### A data brief on crystals of space group P6/mmm: density and volume per atom

The table below gives the density and volume per atom of 11 crystals of space group P6/mmm, calculated with PBEsol+D3(BJ) in VASP 6.6.1. The mean atomic mass in the table follows from the chemical formula alone.

```
crystal	density (g/cm³)	mean atomic mass (u)	volume per atom (Å³)
La2O3	4.9	65	21.9
HfB2	11.6	67	9.5
SiTe	5.8	78	22.3
ZrB2	6.3	38	9.8
Hf	14.4	178	20.6
MgB2	2.8	15	9.2
TiB2	4.7	23	8.2
LaRh3B2	10.0	78	13.0
Ti	5.1	48	15.6
Ge	6.8	73	17.7
NbB2	7.1	38	8.9
```

At 14.4 g/cm³, the density of Hf is the highest in the set. At the other end is MgB2, with 2.8 g/cm³. On the whole, the mean atomic mass and the density rise together: a higher mean atomic mass mostly goes with a higher density. One exception is SiTe. Its mean atomic mass of 78 u is higher than the 38 u of NbB2, but its density, 5.8 g/cm³, is lower than that of NbB2, 7.1 g/cm³. SiTe is the less dense of the two even though its atoms are heavier. The reason is that they take up more room, 22.3 Å³ per atom against 8.9 Å³ for NbB2, and density is mean atomic mass over volume per atom. A further case is La2O3 compared with ZrB2. Although La2O3 has the higher mean atomic mass (65 u versus 38 u), its density is lower, at 4.9 g/cm³ versus 6.3 g/cm³. Even with heavier atoms, La2O3 ends up less dense than ZrB2. Each atom of La2O3 occupies 21.9 Å³, while each atom of ZrB2 occupies 9.8 Å³, and density is mean atomic mass over volume per atom.